### Crystals that contain indium: Poisson's ratio, elastic constant C44 and volume per atom

Here we look at 12 crystals that contain indium. For each one, the Poisson's ratio, elastic constant C44 and volume per atom were calculated with PET-OMAD-S, using UPET.

| crystal | structure | Poisson's ratio | C44 (GPa) | volume per atom (Å³) |
|---|---|---|---|---|
| GaIn3N4 | Pm-3m | 0.251 | 132.3 | 11.9 |
| YInN2 | P4/nmm | 0.235 | 110.8 | 13.5 |
| Al3GaIn4N8 | P3m1 | 0.307 | 58.0 | 13.0 |
| Sc3GaIn4N8 | P3m1 | 0.340 | 47.1 | 14.5 |
| In4SbAsP2 | I-42m | 0.294 | 33.2 | 28.2 |
| In2PN | P3m1 | 0.317 | 27.6 | 20.2 |
| GaIn3As2P2 | R3m | 0.295 | 25.3 | 25.5 |
| Ga4In3Sb2As5 | R3m | 0.284 | 23.5 | 26.8 |
| InAgSn | P3m1 | 0.408 | 22.4 | 22.6 |
| InCdPS | R3m | 0.320 | 20.8 | 25.1 |
| In3Sb2As | P3m1 | 0.301 | 18.0 | 32.4 |
| GaIn5Sb6 | P3m1 | 0.300 | 16.8 | 33.6 |

The volume per atom ranges from 11.9 Å³ for GaIn3N4 up to 33.6 Å³ for GaIn5Sb6. The volume per atom and the elastic constant C44 tend to move in opposite directions in this table, although not without exception. Compared with InAgSn, In4SbAsP2 has the larger volume per atom (28.2 Å³ against 22.6 Å³), yet its elastic constant C44 of 33.2 GPa is higher than the 22.4 GPa of InAgSn. Among the crystals in the table, 5 contain nitrogen. Their mean volume per atom is 14.6 Å³, whereas the mean for the others is 27.7 Å³.